The density, volume per atom and band gap of crystals that contain gallium

Below are calculated values of the density, volume per atom and band gap for 10 crystals that contain gallium. The method is r2SCAN, and the program is the unnamed code. The mean atomic mass depends only on the formula, not on the calculations.

```json
[
  {"crystal": "Mn3Ga2InNi6 (P-3m1)", "density (g/cm³)": 8.5, "volume per atom (Å³)": 12.59, "band gap (eV)": 0.00, "mean atomic mass (u)": 64},
  {"crystal": "GaInSbAs (Pmm2)", "density (g/cm³)": 5.5, "volume per atom (Å³)": 28.69, "band gap (eV)": 0.00, "mean atomic mass (u)": 95},
  {"crystal": "Al2Ga2Sb2PN (P2)", "density (g/cm³)": 4.7, "volume per atom (Å³)": 21.24, "band gap (eV)": 0.00, "mean atomic mass (u)": 60},
  {"crystal": "AlGa3As3N (P3m1)", "density (g/cm³)": 5.0, "volume per atom (Å³)": 19.85, "band gap (eV)": 0.00, "mean atomic mass (u)": 59},
  {"crystal": "Ga2O3 (P-4m2)", "density (g/cm³)": 5.6, "volume per atom (Å³)": 11.19, "band gap (eV)": 0.00, "mean atomic mass (u)": 37},
  {"crystal": "Al3GaSbAs2P (Pm)", "density (g/cm³)": 4.0, "volume per atom (Å³)": 23.74, "band gap (eV)": 0.86, "mean atomic mass (u)": 57},
  {"crystal": "Ga4SbAsP2 (I-42m)", "density (g/cm³)": 4.9, "volume per atom (Å³)": 22.83, "band gap (eV)": 0.99, "mean atomic mass (u)": 67},
  {"crystal": "Sc3AlGaInN6 (Cm)", "density (g/cm³)": 5.5, "volume per atom (Å³)": 10.76, "band gap (eV)": 1.71, "mean atomic mass (u)": 36},
  {"crystal": "GaAlN2 (C2/m)", "density (g/cm³)": 5.9, "volume per atom (Å³)": 8.82, "band gap (eV)": 2.42, "mean atomic mass (u)": 31},
  {"crystal": "Al5GaN6 (P31m)", "density (g/cm³)": 3.8, "volume per atom (Å³)": 10.57, "band gap (eV)": 4.40, "mean atomic mass (u)": 24}
]
```

In most cases, a higher mean atomic mass goes with a smaller band gap. Compare Ga4SbAsP2 with Ga2O3. The mean atomic mass is higher for Ga4SbAsP2 (67 u) than for Ga2O3 (37 u). Still, the band gap of Ga4SbAsP2 is larger, at 0.99 eV against 0.00 eV.